## Table of elastic constant C33 and maximum zone-centre phonon frequency without LO shift for crystals of space group P3m1

For 11 crystals of space group P3m1, the elastic constant C33 and maximum zone-centre phonon frequency without LO shift were computed with PET-MAD-S 1.6 using UPET 0.3.1, and the results are given in the table.

```
crystal,C33 (GPa),"max. phonon at Γ, no LO shift (cm⁻¹)"
Si4SnC5,484,935.3
ScGa5N6,336,738.2
HfSi2Ge2C,175,693.5
InCu2Ag,173,184.0
Ga3SbAsN,156,617.4
Si3Sn4C,139,582.8
AlGa2Sb3,98,328.9
CdSnPbSe3,80,158.6
Cd5HgTe4Se2,69,185.5
LiAlS2,63,582.1
HgPbTe2,43,133.3
```

There is a general tendency for the elastic constant C33 to be higher when the maximum zone-centre phonon frequency without LO shift is higher. Compared with InCu2Ag, LiAlS2 has a higher maximum zone-centre phonon frequency without LO shift (582.1 cm⁻¹ versus 184.0 cm⁻¹) but a lower elastic constant C33 (63 GPa versus 173 GPa), contrary to the general pattern.